## Point defects in crystals that contain carbon: maximum shift of a host atom and defect formation energy

Calculated here with PBE in VASP: maximum shift of a host atom and defect formation energy of 13 point defects in crystals that contain carbon, one row per crystal.

| crystal | crystal structure | defect | max. shift of a host atom (Å) | defect formation energy (eV) |
|---|---|---|---|---|
| Si3Ge2SnC2 | P3m1 | Si-on-Ge antisite (3-fold site), cell of 32 atoms | 0.04 | -0.2 |
| TaNbC2 | P-6m2 | Nb-on-Ta antisite, cell of 36 atoms | 0.01 | 0.1 |
| W2C | P-31m | C vacancy (site 2 of 2), cell of 26 atoms | 0.08 | 0.1 |
| Zr2CN | P-3m1 | C vacancy (site 1 of 2), cell of 35 atoms | 0.13 | 1.3 |
| Zr4C3N | R-3m | C vacancy (site 2 of 2), cell of 31 atoms | 0.07 | 1.5 |
| Nb2C | CdI2 type | C vacancy, cell of 26 atoms | 0.06 | 2.7 |
| Hf4Al2CN | P-3m1 | C vacancy, cell of 31 atoms | 0.06 | 3.1 |
| K2PdC2 | P-3m1 | C vacancy, cell of 29 atoms | 0.30 | 4.0 |
| Si3SnC4 | P-43m | C-on-Si antisite, cell of 32 atoms | 0.23 | 4.3 |
| Nb2AlC | P6_3/mmc | Al-on-C antisite, −0.75% biaxial strain in the (0001) plane, cell of 32 atoms | 0.19 | 6.0 |
| Hf4C3N | Pm-3m | Hf vacancy (next to 4 C and 2 N), cell of 31 atoms | 0.12 | 6.6 |
| HfC | P6_3mc | Hf vacancy (site 1 of 2), cell of 31 atoms | 0.24 | 7.8 |
| HfSiC2 | P3m1 | Hf vacancy (site 3 of 3), cell of 35 atoms | 0.13 | 7.9 |

Range of defect formation energy: from -0.2 eV for the Si-on-Ge antisite in Si3Ge2SnC2 up to 7.9 eV for the Hf vacancy in HfSiC2. Crystals with a higher defect formation energy tend to have a larger maximum shift of a host atom as well, though not in every case.

An exception is the Hf vacancy in HfSiC2 against the C vacancy in K2PdC2. Its defect formation energy is higher (7.9 eV against 4.0 eV), yet its maximum shift of a host atom is smaller (0.13 Å against 0.30 Å). The 4 crystals that contain hafnium have a mean defect formation energy of 6.3 eV, against 2.2 eV for the rest. The defects are neutral, and their energies are for atoms exchanged with the pure elements.